**Calculated density of states near the Fermi level, volume per atom and formation energy of crystals of space group P-4m2**

This table holds calculated density of states near the Fermi level, volume per atom and formation energy for 13 crystals of space group P-4m2. I ran the calculations in GPAW at the PBE level. I did not calculate the mean atomic mass. It follows directly from the formula of each crystal.

| crystal | mean atomic mass (u) | DOS within 0.2 eV of the Fermi level (states/eV per atom) | volume per atom (Å³) | formation energy (eV/atom) |
|---|---|---|---|---|
| Cr2HF | 31.0 | 1.12 | 10.66 | -0.194 |
| NiPd2RuGe2 | 86.3 | 0.79 | 14.75 | -0.303 |
| MoSiC2 | 37.0 | 0.69 | 11.87 | 0.399 |
| NbSiC2 | 36.3 | 0.66 | 12.50 | 0.212 |
| ZrNbO4 | 41.4 | 0.65 | 11.04 | -2.858 |
| KCuWN2 | 62.9 | 0.59 | 17.08 | 0.161 |
| ZrSnTe4 | 120.1 | 0.54 | 32.19 | -0.327 |
| Zr2Al3Sn3 | 77.4 | 0.53 | 20.71 | -0.193 |
| Zr2Al3Tl3 | 109.6 | 0.51 | 21.02 | -0.054 |
| WGeC2 | 70.1 | 0.48 | 13.09 | 0.682 |
| Cu2NF | 40.0 | 0.34 | 12.12 | -0.110 |
| LiTlSnSb2 | 114.7 | 0.29 | 35.37 | -0.079 |
| SiGe2Pb | 95.1 | 0.10 | 27.04 | 0.209 |

I find that a larger volume per atom usually goes with a higher mean atomic mass here. The tendency does not hold for NbSiC2 and ZrNbO4. The volume per atom of NbSiC2 is larger (12.50 Å³ against 11.04 Å³), but its mean atomic mass (36.3 u) is lower than that of ZrNbO4 (41.4 u). Whether all of these crystals can actually be made is not settled by calculations like these, and some exist only on paper.